### Crystals of space group R3m: elastic constant C13, mean nearest-neighbour distance, elastic constant C11 and minimum optical phonon frequency

The table below lists the elastic constant C13, mean nearest-neighbour distance, elastic constant C11 and minimum optical phonon frequency of 11 crystals of space group R3m, all calculated with PET-MAD-S 1.6 in UPET 0.3.1.

| crystal | C13 (GPa) | mean nearest-neighbour distance (Å) | C11 (GPa) | min. optical phonon at Γ (cm⁻¹) |
|---|---|---|---|---|
| Si8GeSnC10 | 57.8 | 1.90 | 425 | 62.8 |
| Au4PbP10 | 49.3 | 2.29 | 129 | 49.2 |
| Al3In2As2P3 | 35.1 | 2.42 | 124 | 42.7 |
| GaIn6As5P2 | 34.3 | 2.56 | 100 | 26.1 |
| BaAg4SbP | 30.4 | 2.80 | 97 | 16.3 |
| GeBi2Te2Se2 | 30.3 | 2.90 | 52 | 31.8 |
| Ba2AuN | 29.4 | 2.92 | 39 | 44.3 |
| NaAgBrF | 27.7 | 2.55 | 40 | 58.9 |
| Cd4HgTe5 | 27.0 | 2.84 | 53 | 11.0 |
| ZnCdTe2 | 26.2 | 2.70 | 68 | 38.2 |
| GaIn3Sb4 | 24.5 | 2.77 | 78 | 19.8 |

The largest mean nearest-neighbour distance belongs to Ba2AuN (2.92 Å), the smallest to Si8GeSnC10 (1.90 Å). As a rule, though with exceptions, the elastic constant C11 is lower where the mean nearest-neighbour distance is larger. Compare BaAg4SbP and NaAgBrF: BaAg4SbP has a mean nearest-neighbour distance of 2.80 Å and NaAgBrF one of 2.55 Å, so BaAg4SbP has the larger mean nearest-neighbour distance. Its elastic constant C11 is higher, though: 97 GPa for BaAg4SbP, 40 GPa for NaAgBrF.